# Calculated formation energy and band gap of crystals that contain caesium

This table covers 11 crystals that contain caesium. The columns give formation energy and band gap, calculated with PBE in GPAW 26.7.0. The mean atomic mass comes from the formula, not from the calculations.

```
crystal                     mean atomic mass (u)  formation energy (eV/atom)  band gap (eV)
CsKMnH6 (F-43m)                               26                      -0.098            2.7
Cs2Ni3Se4 (Fmmm)                              84                      -0.661            0.6
CsTlSnF6 (P3m1)                               63                      -2.510            4.9
Cs3PtO2 (P4_2/mnm)                           104                      -0.902            0.0
CsNaAu2 (P4/mmm)                             137                      -0.259            0.0
CsAgCl2 (Cmcm)                                78                      -1.260            2.3
CsTlBr3 (cubic perovskite)                   115                      -1.214            0.0
Cs2BaZrS4 (P-3m1)                             78                      -1.320            0.0
Cs2O (R-3m)                                   94                      -0.973            0.5
CsCuBr3 (P6_3/mmc)                            87                      -0.988            0.0
CsSb2S4 (P-1)                                 72                      -0.546            1.5
```

Crystals with a higher mean atomic mass mostly have a smaller band gap. Cs2O does not follow this. Its mean atomic mass is higher than that of Cs2BaZrS4, 94 u against 78 u. Yet its band gap is larger: 0.5 eV against 0.0 eV.